The table lists the volume per atom, density of states near the Fermi level and Fermi velocity of 6 crystals of three elements, calculated with PBEsol in VASP 6.6.1.

```
crystal  structure  volume per atom (Å³)  DOS within 0.2 eV of the Fermi level (states/eV per atom)  mean Fermi velocity (×10⁵ m/s)
FeCoNi        Imm2                  10.7                                                        1.1                            2.45
ZnIrAs2        R3m                  21.2                                                        0.4                            5.66
HfCrFe2     P4/mmm                  12.7                                                        1.1                            2.15
TaVRh2      P4/mmm                  14.3                                                        0.9                            3.93
Ni2NF          R3m                  11.0                                                        0.8                            1.83
Cd2AgSn      F-43m                  21.5                                                        0.5                           10.50
```

On the whole, the Fermi velocity is higher where the volume per atom is larger. HfCrFe2 goes against this tendency. Its volume per atom is larger than that of FeCoNi (12.7 Å³ against 10.7 Å³), yet its Fermi velocity, 2.15 ×10⁵ m/s, is lower than the 2.45 ×10⁵ m/s of FeCoNi. Take ZnIrAs2 (volume per atom 21.2 Å³, Fermi velocity 5.66 ×10⁵ m/s) and Cd2AgSn (volume per atom 21.5 Å³, Fermi velocity 10.50 ×10⁵ m/s): nearly the same volume per atom, but clearly different Fermi velocity.